Calculated net spin moments per atom of crystals that contain chromium

The table below lists the net spin moments per atom of 13 crystals that contain chromium, calculated with LAK in VASP 6.6.1. Structural relaxation was carried out separately, with PBEsol, prior to these calculations. The mean atomic mass requires no calculation beyond the formula itself.

```
crystal,structure,net moment per atom (μB),mean atomic mass (u)
Cr2Co2SiGe,P-6m2,1.1,53.76
CrCdTeS,P3m1,1.0,81.02
Cr2CuSe4,spinel,0.8,69.06
CrAgS2,R3m,0.7,56.00
TiCrCN,P4/mmm,0.6,31.47
TiNbCrN3,P-3m1,0.4,39.13
Cr3Fe2S8,R3m,0.3,40.32
CrW3CN3,Pm,0.3,82.19
MnCrTeS,P3m1,0.2,66.65
Zr2Ta3CrN6,P3m1,0.2,71.78
CaLu2CrO6,R-3,0.2,53.80
CrH12IN4Cl2,C2/m,0.1,15.90
CrSb2,Pnn2,0.0,98.51
```

Of the crystals listed, Cr2Co2SiGe has the largest net spin moment per atom, at 1.1 μB, while CrSb2 has the smallest, at 0.0 μB. Comparing the mean atomic mass with the net spin moment per atom across the table, no consistent relation emerges. Cr2Co2SiGe and CaLu2CrO6 have nearly the same mean atomic mass (53.76 u and 53.80 u), but clearly different net spin moments per atom (1.1 μB and 0.2 μB).